## Crystals of space group I-4m2 and their minimum direct gap and effective hole mass

The table below lists the minimum direct gap and effective hole mass of 14 crystals of space group I-4m2, calculated with PBE in CP2K 2026.2. All structures had first been relaxed with a separate method, PBEsol. Keep in mind that such calculations cannot show whether every one of these crystals can be made, and some are known only on paper.

| crystal | minimum direct gap (eV) | hole mass (mₑ) |
|---|---|---|
| Lu2AsPO8 | 4.24 | 3.730 |
| Hf2TiSiO8 | 3.76 | 4.314 |
| YTaO4 | 3.22 | 2.804 |
| ScTaO4 | 3.17 | 1.810 |
| HfTiSi2O8 | 2.71 | 2.133 |
| YNbO4 | 2.37 | 2.803 |
| Mg5TeSe4 | 2.06 | 0.714 |
| Al2Ga5InN8 | 1.80 | 0.445 |
| TaSi2BiO8 | 1.70 | 0.563 |
| HfSi2GeO8 | 1.49 | 1.931 |
| Y2GeS4 | 1.37 | 0.530 |
| Al5Sb2P3 | 0.89 | 0.265 |
| YSc2InN4 | 0.74 | 0.409 |
| Ga2InAs2P | 0.40 | 0.075 |

There is a clear tendency in the table. Crystals whose minimum direct gap is larger usually have an effective hole mass that is larger. One pair that goes against it is ScTaO4 (minimum direct gap 3.17 eV, effective hole mass 1.810 mₑ) and YNbO4 (minimum direct gap 2.37 eV, effective hole mass 2.803 mₑ). ScTaO4 has the larger minimum direct gap, yet its effective hole mass is smaller. Among these crystals, Ga2InAs2P has the smallest effective hole mass (0.075 mₑ) and Hf2TiSiO8 the largest (4.314 mₑ).